**Static permittivity, effective hole mass and effective electron mass for a set of crystals that contain hydrogen**

For each of 8 crystals that contain hydrogen, the table shows the static permittivity, effective hole mass and effective electron mass. These figures were computed with PBEsol, using Quantum ESPRESSO.

<table>
<tr><th>crystal</th><th>static relative permittivity</th><th>hole mass (mₑ)</th><th>electron mass (mₑ)</th></tr>
<tr><td>LiH (rock salt)</td><td>14</td><td>0.4</td><td>0.272</td></tr>
<tr><td>Na2HCl (R-3m)</td><td>9</td><td>2.0</td><td>0.518</td></tr>
<tr><td>NaH (rock salt)</td><td>10</td><td>1.4</td><td>0.462</td></tr>
<tr><td>K6ZnCdH10 (I-42m)</td><td>9</td><td>1.8</td><td>0.587</td></tr>
<tr><td>CaH12Br2O6 (P321)</td><td>8</td><td>1.3</td><td>0.404</td></tr>
<tr><td>SrAsH (R3m)</td><td>14</td><td>0.2</td><td>0.344</td></tr>
<tr><td>Li3AlH6 (R-3)</td><td>9</td><td>1.0</td><td>0.640</td></tr>
<tr><td>SrPH (R3m)</td><td>13</td><td>0.3</td><td>0.372</td></tr>
</table>

Crystals with a larger effective electron mass tend to have a lower static permittivity. Not every crystal fits. Na2HCl has the larger effective electron mass (0.518 mₑ, against 0.404 mₑ for CaH12Br2O6) but the higher static permittivity (9, against 8).